**Density of states near the Fermi level and Fermi velocity across crystals of three elements**

For 8 crystals of three elements I calculated the density of states near the Fermi level and Fermi velocity with WC, using GPAW, and collected the results in the table below. Before these calculations, the structures had been relaxed with a different method, rev-vdW-DF2. The mean atomic mass isn't a calculated result. It follows directly from the chemical formula.

\begin{tabular}{lrrrr}
\hline
crystal & structure & DOS within 0.2 eV of the Fermi level (states/eV per atom) & mean atomic mass (u) & mean Fermi velocity (×10⁵ m/s) \\
\hline
AlCuS2 & Amm2 & 0.166 & 39 & 8.542 \\
MnSnN2 & P3m1 & 0.428 & 50 & 3.285 \\
AlCuSe2 & Amm2 & 0.198 & 62 & 8.484 \\
SiSbBr & P3m1 & 0.354 & 77 & 4.548 \\
AlCuTe2 & Amm2 & 0.245 & 86 & 8.747 \\
SiSbI & P3m1 & 0.469 & 92 & 5.642 \\
TaSeS & R3m & 0.776 & 97 & 2.668 \\
ReSeS & R3m & 0.741 & 99 & 3.293 \\
\hline
\end{tabular}

On the whole, density of states near the Fermi level and Fermi velocity move in opposite directions here. Where the density of states near the Fermi level is higher, the Fermi velocity is usually lower. Compare AlCuTe2 with AlCuS2. Although AlCuTe2 has the higher density of states near the Fermi level, 0.245 states/eV per atom against 0.166 states/eV per atom, its Fermi velocity of 8.747 ×10⁵ m/s is higher than that of AlCuS2, 8.542 ×10⁵ m/s.

In AlCuS2 8.542 ×10⁵ m/s, AlCuSe2 8.484 ×10⁵ m/s, AlCuTe2 8.747 ×10⁵ m/s, one element is replaced by heavier members of the same group, and the Fermi velocity shows no steady trend. The 3 crystals that contain copper have a mean Fermi velocity of 8.591 ×10⁵ m/s, and the rest have a mean of 3.887 ×10⁵ m/s. Of all the entries, TaSeS has the lowest Fermi velocity (2.668 ×10⁵ m/s), while AlCuTe2 has the highest (8.747 ×10⁵ m/s).